Table of change in volume per atom and distance to the site's neighbours for point defects in crystals that contain selenium

This table covers 11 point defects in crystals that contain selenium. It gives their change in volume per atom and distance to the site's neighbours, calculated with rVV10. The program was the unnamed code.

| crystal | crystal structure | defect | change in volume (%) | mean distance to neighbours (Å) |
|---|---|---|---|---|
| Se | P3_121 | 11.1% Al | -11.3 | 2.6184 |
| InSe | R3m | 7.14% Pd | -3.6 | 2.7107 |
| SnSe2 | CdI2 type | P-doped, cell of 27 atoms | -1.8 | 2.6384 |
| MoSe2 | P6_3/mmc | 12.5% V | -0.6 | 2.5206 |
| WMoSe2S2 | Pm | P-doped, cell of 24 atoms | -0.3 | 2.4428 |
| Ge2SnPbSe4 | Pm | In-doped, +2.25% biaxial strain in the (001) plane, cell of 32 atoms | 0.2 | 2.9066 |
| AlGa7Se5S3 | P3m1 | Ge-doped, cell of 48 atoms | 0.5 | 2.5342 |
| TiSe5 | Cmcm | 3.33% Te | 0.9 | 2.7589 |
| VSe2 | CdI2 type | Bi-doped, cell of 27 atoms | 1.7 | 2.9476 |
| TaSe2 | P6_3/mmc | I-doped, cell of 24 atoms | 1.9 | 2.9088 |
| GaTlSeS | P-6m2 | 12.5% Pb | 2.8 | 2.9980 |

There is a positive tendency. Where the distance to the site's neighbours is larger, the change in volume per atom is mostly larger too. An exception: Se with 11.1% Al has a larger distance to the site's neighbours than P-doped WMoSe2S2 (2.6184 Å against 2.4428 Å). Its change in volume per atom is smaller all the same (-11.3 % against -0.3 %). Likewise, the distance to the site's neighbours of InSe with 7.14% Pd, 2.7107 Å, is larger than that of Ge-doped AlGa7Se5S3, 2.5342 Å. The change in volume per atom of InSe with 7.14% Pd is smaller, however: -3.6 % compared with 0.5 %. A close distance to the site's neighbours does not imply a close change in volume per atom. For Se with 11.1% Al the values are 2.6184 Å and -11.3 %. For P-doped SnSe2 they are 2.6384 Å and -1.8 %. The change in volume per atom is largest for GaTlSeS with 12.5% Pb, 2.8 %, and smallest for Se with 11.1% Al, -11.3 %.